# Calculated ionisation energy and electron affinity for films with (100) faces

For 11 films with (100) faces I calculated the ionisation energy and electron affinity with LDA, using SIESTA. The results are in the table. The structures were not relaxed in these runs, as that had already been done with PBE.

```
crystal        crystal structure              film  ionisation energy (eV)  electron affinity (eV)
GaBP2(100)                 P-4m2            15.8 Å                   4.788                    4.77
TiWO5(100)                Pmn2_1             7.6 Å                   7.127                    5.08
SnO2(100)               P4_2/nmc            10.8 Å                   6.993                    6.77
Si3GeC2(100)                  C2            15.2 Å                   4.889                    4.86
Y2ScInN4(100)             I4/mmm             7.2 Å                   3.563                    3.43
SiGe2Sn(100)                C2/m  13.7 Å, H-capped                   4.394                    4.34
AlIn2N3(100)              Cmc2_1            15.4 Å                   5.398                    4.58
ScNbSi2(100)              Pmn2_1             3.7 Å                   4.045                    4.03
MgGeN2(100)               Pna2_1             8.3 Å                   4.957                    3.73
Y2Sc3N5(100)                C2/m             9.5 Å                   2.921                    2.83
NaAg4Br5(100)               C2/m            17.9 Å                   6.181                    5.48
```

The ionisation energy ranged from 2.921 eV for Y2Sc3N5(100) up to 7.127 eV for TiWO5(100). Crystals with a higher ionisation energy mostly had a larger electron affinity as well. One exception was AlIn2N3(100): its ionisation energy was higher than that of Si3GeC2(100) (5.398 eV against 4.889 eV), yet its electron affinity was smaller (4.58 eV against 4.86 eV).